The table lists density of states near the Fermi level and work function for 10 films with (100) faces. All values were calculated with rev-vdW-DF2 in CP2K 2026.2. Prior to these calculations, all structures had been relaxed with PBEsol.

| crystal | crystal structure | film | DOS within 0.2 eV of the Fermi level (states/eV per atom) | work function (eV) |
|---|---|---|---|---|
| PdPtW(100) | Imm2 | 4.1 Å | 0.97 | 5.12 |
| Hf3Ge2(100) | P4/mbm | 10.6 Å | 0.88 | 4.07 |
| Ti2SeS(100) | Imm2 | 9.9 Å | 0.75 | 3.88 |
| ZrTiSi2(100) | Pmn2_1 | 7.4 Å | 0.60 | 3.97 |
| ZrCuSi2(100) | P4/nmm | 5.5 Å | 0.54 | 4.45 |
| TaNbN2(100) | Imm2 | 8.8 Å | 0.52 | 4.50 |
| TiNbSi4(100) | Amm2 | 7.0 Å | 0.52 | 4.82 |
| PdSi(100) | Pnma | 8.3 Å | 0.39 | 5.02 |
| Ti2BC(100) | P2_1/m | 13.1 Å | 0.30 | 3.47 |
| PtSi(100) | Pnma | 11.2 Å | 0.28 | 5.19 |

- The density of states near the Fermi level and the work function appear unrelated here.
- The mean work function is 4.04 eV for the 4 crystals that contain titanium and 4.72 eV for all others.
- At 5.19 eV, the work function of PtSi(100) is the largest in the table. The smallest is that of Ti2BC(100), at 3.47 eV.